Calculated net spin moment per atom and density of states near the Fermi level for crystals of three elements

For 18 crystals of three elements, the net spin moment per atom and density of states near the Fermi level given below were obtained from r2SCAN calculations performed in the unnamed plane-wave code. Structural relaxation preceded the calculations and was carried out with PBE. Mean atomic masses were determined from the formulas and are not computed results.

```
crystal            mean atomic mass (u)  net moment per atom (μB)  DOS within 0.2 eV of the Fermi level (states/eV per atom)
Mn3Fe3Sn2 (P-6m2)                  71.2                      2.10                                                      0.816
Fe2CoPt (Immm)                     91.4                      2.08                                                      0.623
Mn2Co3Ni2 (I4mm)                   57.7                      1.81                                                      0.875
CrFeAs (P-62m)                     60.9                      1.67                                                      0.911
MnCoRu2 (Imm2)                     79.0                      1.40                                                      0.932
CoNi2Ru (C2/m)                     69.3                      1.05                                                      1.100
MnPtTe2 (P-3m1)                   126.3                      0.96                                                      0.510
CoNi2Pd (C2/m)                     70.7                      0.95                                                      1.026
Co2CuAg (P4mm)                     72.3                      0.91                                                      0.681
Ru4SiGe (P-6m2)                    84.2                      0.44                                                      0.865
ScZr2V (Pmm2)                      69.6                      0.42                                                      0.855
Al2CoPt (P4/mmm)                   77.0                      0.23                                                      0.266
Al2CoNi (P4/mmm)                   42.9                      0.19                                                      0.347
TiVO4 (Imm2)                       27.1                      0.17                                                      0.191
Nb4VN5 (C2/m)                      49.3                      0.16                                                      0.461
Al2CoCu (P4/mmm)                   44.1                      0.15                                                      0.276
TaVSe5 (I4mm)                      89.5                      0.13                                                      0.482
Zr2TiSe6 (Immm)                    78.2                      0.09                                                      0.377
```

A higher density of states near the Fermi level generally goes with a larger net spin moment per atom in this set. CoNi2Pd and Mn3Fe3Sn2 run counter to this trend. The density of states near the Fermi level is 1.026 states/eV per atom for CoNi2Pd and 0.816 states/eV per atom for Mn3Fe3Sn2, whereas the net spin moment per atom is 0.95 μB and 2.10 μB, so that the net spin moment per atom of CoNi2Pd is smaller despite its higher density of states near the Fermi level. With 2.10 μB, Mn3Fe3Sn2 shows the largest net spin moment per atom of the crystals listed, whereas Zr2TiSe6 shows the smallest net spin moment per atom, 0.09 μB.